### Maximum atomic spin moment, maximum gap near the Fermi level and distance to the site's neighbours for point defects in crystals that contain oxygen

This table gives the maximum atomic spin moment, maximum gap near the Fermi level and distance to the site's neighbours of 13 point defects in crystals that contain oxygen. The values come from PBEsol calculations run in VASP.

| crystal | crystal structure | defect | max. spin moment of an atom (μB) | max. gap near the Fermi level (eV) | mean distance to neighbours (Å) |
|---|---|---|---|---|---|
| Li2Ti6O13 | C2/m | 7.69% N | 0.467 | 2.1 | 2.06 |
| Al2O3 | R-3c | 8.33% P | 0.343 | 1.7 | 2.34 |
| Li2H2SeO5 | P2_1 | 10% N | 0.552 | 2.4 | 1.74 |
| Ga2O3 | R-3c | 12.5% Cd | 0.153 | 2.0 | 2.22 |
| HfO2 | P2_1/c | 25% Y | 0.219 | 4.0 | 2.27 |
| LiBO2 | P2_1/c | N-doped, cell of 32 atoms | 0.574 | 3.3 | 1.39 |
| BaSnO3 | cubic perovskite | 14.3% V | 0.878 | 1.6 | 1.96 |
| YAlO3 | R32 | 25% Ti | 0.754 | 2.8 | 2.08 |
| In2O3 | R-3c | Cd-doped, cell of 30 atoms | 0.135 | 0.8 | 2.27 |
| HfTi3O8 | Cm | 12.5% N | 0.502 | 0.7 | 1.92 |
| LiVO3 | R-3 | 25% Pb | 0.367 | 1.8 | 2.48 |
| BaHf2PbO6 | Pmm2 | 8.33% N | 0.441 | 2.4 | 2.15 |
| SiO2 | rutile | N-doped, cell of 24 atoms | 0.526 | 4.3 | 1.80 |

The distance to the site's neighbours and the maximum atomic spin moment tend to move in opposite directions. Where the distance to the site's neighbours is larger, the maximum atomic spin moment is mostly smaller. Against the trend, the maximum atomic spin moment of BaSnO3 with 14.3% V is larger than that of Li2H2SeO5 with 10% N, at 0.878 μB against 0.552 μB. This holds although the distance to the site's neighbours of BaSnO3 with 14.3% V is larger, at 1.96 Å against 1.74 Å. Another exception is the pair of YAlO3 with 25% Ti and HfTi3O8 with 12.5% N. YAlO3 with 25% Ti has the larger distance to the site's neighbours, with 2.08 Å against 1.92 Å. Yet the maximum atomic spin moment of YAlO3 with 25% Ti is larger, with 0.754 μB against 0.502 μB. The largest distance to the site's neighbours in the table belongs to LiVO3 with 25% Pb, at 2.48 Å. The smallest belongs to N-doped LiBO2, at 1.39 Å.